None of the values below were measured. The change in volume per atom and gap between filled and empty levels of these 8 nitrogen-doped crystals were calculated with r2SCAN+rVV10 in the unnamed code.

```json
[
  {"crystal": "SiO2", "crystal structure": "P4_2/mnm", "defect": "N-doped, cell of 24 atoms", "change in volume (%)": 0.92, "gap between filled and empty levels (eV)": 1.6},
  {"crystal": "ZrO2", "crystal structure": "I4_1/amd", "defect": "N-doped, cell of 30 atoms", "change in volume (%)": 0.61, "gap between filled and empty levels (eV)": 1.5},
  {"crystal": "TaNbO5", "crystal structure": "Pm", "defect": "N-doped, cell of 28 atoms", "change in volume (%)": -0.06, "gap between filled and empty levels (eV)": 1.3},
  {"crystal": "MgGeSn4O6", "crystal structure": "Pmm2", "defect": "N-doped, cell of 24 atoms", "change in volume (%)": -0.24, "gap between filled and empty levels (eV)": 0.0},
  {"crystal": "HfS2", "crystal structure": "CdI2 type", "defect": "N-doped, cell of 27 atoms", "change in volume (%)": -2.72, "gap between filled and empty levels (eV)": 0.0},
  {"crystal": "SnS2", "crystal structure": "CdI2 type", "defect": "N-doped, +1.6% biaxial strain in the (0001) plane, cell of 27 atoms", "change in volume (%)": -0.72, "gap between filled and empty levels (eV)": 1.0},
  {"crystal": "Ge", "crystal structure": "P6_3/mmc", "defect": "N-doped, cell of 48 atoms", "change in volume (%)": -2.05, "gap between filled and empty levels (eV)": 0.0},
  {"crystal": "AgSbS", "crystal structure": "Pnma", "defect": "N-doped, cell of 24 atoms", "change in volume (%)": -3.87, "gap between filled and empty levels (eV)": 0.0}
]
```

Where the change in volume per atom is larger, the gap between filled and empty levels is mostly larger too. The tendency has exceptions, among them N-doped MgGeSn4O6 and N-doped SnS2. Although the change in volume per atom of N-doped MgGeSn4O6 is larger, at -0.24 % against -0.72 %, its gap between filled and empty levels is smaller: 0.0 eV against 1.0 eV. The 4 crystals that contain oxygen have a mean gap between filled and empty levels of 1.1 eV, the others one of 0.2 eV.